For 19 crystals of space group P6_3/mmc that contain arsenic, the formation energy and volume per atom were calculated with PBE, using VASP. The values are given in the table below. The mean atomic mass is determined by the formula alone and does not come from the calculations.

| crystal | mean atomic mass (u) | formation energy (eV/atom) | volume per atom (Å³) |
|---|---|---|---|
| Ho2NiAs2 | 108 | −1.24 | 20.48 |
| Er2NiAs2 | 109 | −1.23 | 20.27 |
| Nd2NiAs2 | 99 | −1.22 | 22.78 |
| ErNiAs | 100 | −1.05 | 17.85 |
| NdNiAs | 93 | −1.03 | 19.80 |
| TmCoAs | 101 | −0.84 | 17.69 |
| SrIn2As2 | 93 | −0.62 | 29.44 |
| LiBeAs | 30 | −0.45 | 15.68 |
| SrFe3Ni6As5 | 65 | −0.34 | 14.50 |
| CaFe6Ni3As5 | 62 | −0.25 | 14.87 |
| MoAs | 85 | −0.21 | 16.39 |
| Hf9V3WAs | 144 | −0.19 | 19.74 |
| NaAgAs | 69 | −0.15 | 20.10 |
| Mn3W2As4 | 92 | 0.07 | 17.03 |
| Ag3As | 100 | 0.08 | 18.16 |
| BeAgAs | 64 | 0.09 | 16.98 |
| V9W4As | 91 | 0.16 | 15.52 |
| BeCuAs | 49 | 0.19 | 14.35 |
| Mn9Mo4As | 68 | 0.35 | 14.64 |

The smallest volume per atom is obtained for BeCuAs, with 14.35 Å³, and the largest for SrIn2As2, with 29.44 Å³. As a rule, the crystals with the higher mean atomic mass are also those with the larger volume per atom. This does not hold for Hf9V3WAs and SrIn2As2. The mean atomic mass of Hf9V3WAs is higher (144 u against 93 u), but its volume per atom is smaller (19.74 Å³ against 29.44 Å³). TmCoAs and NaAgAs constitute a further counterexample. The higher mean atomic mass is obtained for TmCoAs, at 101 u compared with 69 u for NaAgAs. Nevertheless, the volume per atom of TmCoAs (17.69 Å³) is smaller than the 20.10 Å³ calculated for NaAgAs.